## Calculated formation energy and minimum direct gap of crystals of three elements

For 15 crystals of three elements, the formation energy and minimum direct gap were calculated with PBE in VASP 6.6.1. The results are given in the following table. The mean atomic mass listed in the table is obtained from the formula and not from the calculations.

```
crystal                    formation energy (eV/atom)  mean atomic mass (u)  minimum direct gap (eV)
CuAgBr2 (P3m1)                                  −0.36                    83                    0.394
Pb5SeS4 (C2/m)                                  −0.55                   124                    0.473
AlIn3P4 (P-43m)                                 −0.32                    62                    1.066
Mg3Cd5Te8 (Pm)                                  −0.61                   103                    1.128
ZnIn2O4 (spinel)                                −1.51                    51                    1.172
SiPbO4 (C222_1)                                 −1.67                    50                    1.472
RbAgSe (I4/mmm)                                 −0.69                    91                    1.799
SiC3O8 (P3m1)                                   −1.11                    16                    2.108
RbBiO2 (C2/c)                                   −1.36                    82                    2.158
GeSnO4 (Cc)                                     −1.45                    43                    2.668
LiAgCl2 (R-3m)                                  −1.12                    46                    2.889
NaTaO3 (cubic perovskite)                       −2.65                    50                    3.016
ZrSiO4 (P2_12_12)                               −2.83                    31                    3.192
Mg4ZnO5 (Immm)                                  −2.45                    24                    3.354
La3YO6 (Pm)                                     −3.46                    60                    4.019
```

- The data indicate that minimum direct gap and formation energy tend to move in opposite directions. A larger minimum direct gap is mostly accompanied by a lower formation energy.
- One exception is LiAgCl2, compared with SiPbO4. Although the minimum direct gap of LiAgCl2 is larger (2.889 eV against 1.472 eV), its formation energy (−1.12 eV/atom) is higher than that of SiPbO4 (−1.67 eV/atom).
- Another case of this kind is found in SiC3O8 and ZnIn2O4. The minimum direct gap of SiC3O8, 2.108 eV, is larger than that of ZnIn2O4, 1.172 eV. Nevertheless, the formation energy of SiC3O8 (−1.11 eV/atom) is higher than that of ZnIn2O4 (−1.51 eV/atom).
- Separating the 9 crystals that contain oxygen from the rest gives mean minimum direct gaps of 2.573 eV and 1.291 eV, respectively.